Values: change in volume per atom and distance to the site's neighbours of 14 point defects in crystals that contain germanium, obtained from PBEsol calculations run in GPAW.

| crystal | crystal structure | defect | change in volume (%) | mean distance to neighbours (Å) |
|---|---|---|---|---|
| GeO2 | Pbcn | 25% Ag | 6.41 | 2.050 |
| Ge3C | P-4m2 | 8.33% Ga | -0.03 | 2.131 |
| Si2GeSn | Pmm2 | 12.5% B, +1.5% biaxial strain in the (001) plane | -2.73 | 2.190 |
| Si5Ge2C | Pmm2 | Sn-doped, cell of 32 atoms | 1.50 | 2.411 |
| SiGe3 | P6_3mc | 4.17% Al, −1.6% biaxial strain in the (0001) plane | 0.54 | 2.414 |
| Ge | P6_3/mmc | Zn-doped, cell of 32 atoms | -0.67 | 2.415 |
| Si7Ge | Pm | As-doped, cell of 32 atoms | -0.06 | 2.429 |
| SiGe11 | P3m1 | 9.09% Ga | 0.30 | 2.476 |
| Si3Ge2 | C2/m | Sb-doped, cell of 30 atoms | 1.73 | 2.615 |
| K2GeAs2 | Ibam | 12.5% Se | 0.18 | 2.649 |
| GeSnSeS | R3m | 14.3% P | -2.40 | 2.706 |
| Mg2Ge | antifluorite | Ag-doped, cell of 24 atoms | -0.73 | 2.767 |
| Rb2GeSe3 | C2/m | 5.56% I | 2.29 | 2.963 |
| Ba2Ge | Pnma | Sn-doped, cell of 24 atoms | 1.59 | 3.608 |

The change in volume per atom does not follow the distance to the site's neighbours in any clear way here. Of all entries, Sn-doped Ba2Ge has the largest distance to the site's neighbours, at 3.608 Å, while GeO2 with 25% Ag has the smallest, at 2.050 Å.